This file holds mean nearest-neighbour distance and formation energy for 9 crystals of two elements. The values come from PBE calculations run in the unnamed code.

| crystal | mean nearest-neighbour distance (Å) | formation energy (eV/atom) |
|---|---|---|
| Ta5O12 (C2) | 1.882 | -2.654 |
| Co2O3 (R-3c) | 1.900 | -1.042 |
| Cr4O5 (Cmcm) | 2.025 | -1.560 |
| LaF3 (P6_3/mmc) | 2.425 | -4.120 |
| LaF3 (Pnma) | 2.465 | -4.143 |
| Ta3S2 (Aem2) | 2.489 | -0.772 |
| NiCu (P4/mmm) | 2.507 | 0.052 |
| Nb3Co8 (C2/m) | 2.536 | -0.089 |
| Ti3Al8 (C2/m) | 2.732 | -0.349 |

Sorting by mean nearest-neighbour distance roughly sorts by formation energy too. Crystals with a larger mean nearest-neighbour distance mostly have a higher formation energy. The trend does not hold for LaF3 (Pnma) and Co2O3. Mean nearest-neighbour distance: 2.465 Å for LaF3 (Pnma), 1.900 Å for Co2O3. Formation energy: -4.143 eV/atom for LaF3 (Pnma), -1.042 eV/atom for Co2O3. So LaF3 (Pnma) has the larger mean nearest-neighbour distance, but its formation energy is lower. Ti3Al8 and NiCu also break the trend. Mean nearest-neighbour distance: 2.732 Å for Ti3Al8, 2.507 Å for NiCu. Formation energy: -0.349 eV/atom for Ti3Al8, 0.052 eV/atom for NiCu. So Ti3Al8 has the larger mean nearest-neighbour distance but the lower formation energy. The mean nearest-neighbour distance is largest for Ti3Al8 and smallest for Ta5O12. The values are 2.732 Å and 1.882 Å.